**Table of calculated change in volume per atom and distance to the site's neighbours for zirconium-doped crystals**

Calculations with the chgnet package at the CHGNet 0.3.0+D3(BJ) level yielded the change in volume per atom and distance to the site's neighbours reported below for 8 zirconium-doped crystals.

| crystal | crystal structure | defect | change in volume (%) | mean distance to neighbours (Å) |
|---|---|---|---|---|
| Bi2Sb2Te3Se3 | R3m | Zr-doped, cell of 30 atoms | -0.673 | 2.715 |
| Hf3SeS5 | P3m1 | Zr-doped, cell of 36 atoms | 0.388 | 2.617 |
| LuYAl2O6 | Imm2 | Zr-doped, cell of 40 atoms | 0.438 | 2.173 |
| LaYTa2O8 | P2 | Zr-doped, cell of 24 atoms | 1.223 | 2.155 |
| Sc2AlGaO6 | R3 | Zr-doped, cell of 40 atoms | 0.496 | 2.124 |
| ScTaO4 | I4_1md | Zr-doped, cell of 36 atoms | 1.284 | 2.111 |
| AlGaO3 | R32 | Zr-doped, cell of 40 atoms | 3.567 | 2.108 |
| Li2TaNbO6 | R-3 | Zr-doped, cell of 40 atoms | 1.152 | 2.094 |

Of all entries, Zr-doped Bi2Sb2Te3Se3 shows the largest distance to the site's neighbours, 2.715 Å, and Zr-doped Li2TaNbO6 the smallest, 2.094 Å. Across the table, the distance to the site's neighbours generally runs opposite to the change in volume per atom: where the change in volume per atom is larger, the distance to the site's neighbours is usually smaller. Not all pairs follow the trend. For Zr-doped ScTaO4, the change in volume per atom is larger than for Zr-doped Li2TaNbO6 (1.284 % against 1.152 %), while the distance to the site's neighbours of Zr-doped ScTaO4 (2.111 Å) is larger than that of Zr-doped Li2TaNbO6 (2.094 Å).